The density and mean nearest-neighbour distance shown here for 17 crystals of four elements were obtained by calculation, with PET-OMAD-S as the method and UPET 0.3.1 as the program. The column for mean atomic mass is determined by the formula alone, not by the calculations.

| crystal | structure | density (g/cm³) | mean nearest-neighbour distance (Å) | mean atomic mass (u) |
|---|---|---|---|---|
| Hg4TeSeS2 | Pmmm | 9.804 | 2.7815 | 134.1 |
| InCd2AgSe4 | I-42m | 5.716 | 2.6125 | 95.4 |
| Al2Ga5Bi3As4 | R3m | 5.977 | 2.5280 | 94.9 |
| Zn3Pb3TeS5 | P3m1 | 5.616 | 2.4749 | 92.1 |
| Na4MgInPb2 | P-6m2 | 4.586 | 3.1481 | 80.7 |
| Cs2InBiCl6 | P4/mmm | 3.881 | 2.9189 | 80.2 |
| Al3Ga2Sb4As | Imm2 | 4.702 | 2.6043 | 78.2 |
| WMoPb2O8 | I-4 | 7.693 | 1.9233 | 68.5 |
| Mg2SiSnAs4 | I-4 | 4.042 | 2.4574 | 61.9 |
| Mg4Te2SeS | Imm2 | 4.286 | 2.6890 | 57.9 |
| Zn2GaAgS4 | Pmn2_1 | 4.515 | 2.3138 | 54.6 |
| YGa2InN4 | Cm | 7.057 | 2.1040 | 49.9 |
| YScInN3 | Cmmm | 6.297 | 2.2512 | 48.5 |
| Ca2ZnWO6 | P2_1/c | 6.113 | 2.0147 | 42.5 |
| Al2GaInN4 | R3m | 5.133 | 1.9272 | 36.8 |
| Y2Sc2AlN5 | Cm | 5.025 | 2.1510 | 36.5 |
| Li2NbSbO6 | R3 | 5.149 | 1.9642 | 32.5 |

The largest mean nearest-neighbour distance in the table belongs to Na4MgInPb2, at 3.1481 Å, and the smallest to WMoPb2O8, at 1.9233 Å. As a rule, though not a strict one, the crystals with a higher mean atomic mass are also those with a larger mean nearest-neighbour distance. The tendency does not always hold. For WMoPb2O8 the mean atomic mass is 68.5 u, for YScInN3 it is 48.5 u. The mean nearest-neighbour distance of WMoPb2O8 is 1.9233 Å, which is smaller than the 2.2512 Å of YScInN3. A second exception concerns Zn3Pb3TeS5 and Mg4Te2SeS. Zn3Pb3TeS5 has the higher mean atomic mass, 92.1 u against 57.9 u, yet its mean nearest-neighbour distance is smaller than that of Mg4Te2SeS, 2.4749 Å against 2.6890 Å.